For 14 crystals of space group R3 that contain oxygen, the density and mean nearest-neighbour distance shown below come from calculations with PET-OMat-S, run in UPET 0.3.1. The mean atomic mass is not a result of the calculations. It follows directly from the chemical formula.

```
crystal     mean atomic mass (u)  density (g/cm³)  mean nearest-neighbour distance (Å)
MnBiO3                     62.38              8.0                               2.0812
Hf2FeAgO6                  61.67              8.3                               2.0735
Lu2YScO6                   57.98              6.8                               2.1574
ScBBi2O6                   56.97              6.6                               1.8246
Cr2BiSbO6                  53.07              6.7                               2.1110
Ga3In3WO12                 48.92              6.9                               1.9757
Sc2FeBiO6                  45.07              6.0                               2.0777
HfTiNi2O6                  43.97              6.7                               1.9772
Ga3InO6                    42.00              6.4                               1.9775
NaLiTaNbO6                 39.98              5.6                               1.9843
VCd2BO6                    38.26              5.4                               1.7014
CoCuGe2O6                  36.37              5.9                               1.9233
Mg2SiGeO6                  24.53              4.3                               1.8669
Ca2VBO6                    23.79              3.3                               1.7115
```

As a rule, mean nearest-neighbour distance and mean atomic mass rise together in this table. NaLiTaNbO6 and ScBBi2O6 go against this tendency. NaLiTaNbO6 has the larger mean nearest-neighbour distance (1.9843 Å against 1.8246 Å), yet its mean atomic mass is lower than that of ScBBi2O6: 39.98 u compared with 56.97 u.

A further case is Cr2BiSbO6 set beside Hf2FeAgO6. Here the larger mean nearest-neighbour distance belongs to Cr2BiSbO6, 2.1110 Å against 2.0735 Å, yet Cr2BiSbO6 comes out with a mean atomic mass of 53.07 u, which is lower than the 61.67 u of Hf2FeAgO6. In mean nearest-neighbour distance, MnBiO3 and Sc2FeBiO6 hardly differ (2.0812 Å and 2.0777 Å), yet the mean atomic mass of MnBiO3 is 62.38 u while that of Sc2FeBiO6 is 45.07 u.